The densities of states near the Fermi level below are computed values. We got them with revTPSS in VASP 6.6.1, for 10 crystals that contain oxygen. The geometries here were relaxed with r2SCAN first. These calculations used them as they were. The mean atomic mass isn't a calculated result. It follows straight from the formula.

```
crystal            mean atomic mass (u)  DOS within 0.2 eV of the Fermi level (states/eV per atom)
Bi2TeO2 (I4/mmm)                    116                                                      0.047
Hf5NO4 (R-3m)                        97                                                      0.366
Bi2O3 (P4_2/mcm)                     93                                                      0.059
WO2 (I4_1/amd)                       72                                                      0.286
TaO2 (I4_1/amd)                      71                                                      0.224
Mg3Hg2O5 (Immm)                      55                                                      0.121
Ba2TiNbO6 (Fm-3m)                    51                                                      0.215
NbWO5 (I4mm)                         51                                                      0.268
ReMoO6 (P4/mmm)                      47                                                      0.159
Al2TeO2 (I4/mmm)                     43                                                      0.289
```

In this set of crystals, the mean atomic mass and the density of states near the Fermi level don't show a clear connection. Which crystal has the highest density of states near the Fermi level? That's Hf5NO4, at 0.366 states/eV per atom. The lowest belongs to Bi2TeO2, at 0.047 states/eV per atom.